The table lists the minimum direct gap and mean nearest-neighbour distance of 16 sheets that contain selenium. We calculate all values with LDA in Quantum ESPRESSO 7.5.

```json
[
  {"crystal": "Sb2TeSe2", "form": "single layer", "minimum direct gap (eV)": 0.93, "mean nearest-neighbour distance (Å)": 2.8721},
  {"crystal": "Bi2Se3", "form": "single layer", "minimum direct gap (eV)": 1.22, "mean nearest-neighbour distance (Å)": 2.8645},
  {"crystal": "BiSbSe3", "form": "single layer", "minimum direct gap (eV)": 1.02, "mean nearest-neighbour distance (Å)": 2.8249},
  {"crystal": "In2TeSe", "form": "single layer", "minimum direct gap (eV)": 1.06, "mean nearest-neighbour distance (Å)": 2.7018},
  {"crystal": "SnSe2", "form": "parallel, Se over a deeper Se", "minimum direct gap (eV)": 0.84, "mean nearest-neighbour distance (Å)": 2.6960},
  {"crystal": "SnSeS", "form": "single layer", "minimum direct gap (eV)": 0.99, "mean nearest-neighbour distance (Å)": 2.5963},
  {"crystal": "MoTeSe", "form": "parallel, Se over Te", "minimum direct gap (eV)": 0.84, "mean nearest-neighbour distance (Å)": 2.5738},
  {"crystal": "ZrSeS", "form": "turned 180°, S over Zr", "minimum direct gap (eV)": 1.03, "mean nearest-neighbour distance (Å)": 2.5712},
  {"crystal": "PtTeSe", "form": "single layer", "minimum direct gap (eV)": 1.21, "mean nearest-neighbour distance (Å)": 2.5653},
  {"crystal": "Al2TeSe", "form": "single layer", "minimum direct gap (eV)": 1.84, "mean nearest-neighbour distance (Å)": 2.5278},
  {"crystal": "WSe2", "form": "single layer", "minimum direct gap (eV)": 1.75, "mean nearest-neighbour distance (Å)": 2.5193},
  {"crystal": "MoSe2", "form": "4 layers", "minimum direct gap (eV)": 1.55, "mean nearest-neighbour distance (Å)": 2.5022},
  {"crystal": "PtSe2", "form": "turned 180°, Se over a deeper Se", "minimum direct gap (eV)": 1.05, "mean nearest-neighbour distance (Å)": 2.4863},
  {"crystal": "MoSeS", "form": "single layer", "minimum direct gap (eV)": 1.76, "mean nearest-neighbour distance (Å)": 2.4209},
  {"crystal": "W2SeS3", "form": "single layer", "minimum direct gap (eV)": 1.86, "mean nearest-neighbour distance (Å)": 2.4048},
  {"crystal": "Mo2SeS3", "form": "single layer", "minimum direct gap (eV)": 1.77, "mean nearest-neighbour distance (Å)": 2.3958}
]
```

The minimum direct gap and the mean nearest-neighbour distance mostly move in opposite directions: a larger minimum direct gap usually comes with a smaller mean nearest-neighbour distance. Bi2Se3 does not follow this trend. Its minimum direct gap is larger than that of MoTeSe (1.22 eV against 0.84 eV), but its mean nearest-neighbour distance is larger (2.8645 Å against 2.5738 Å).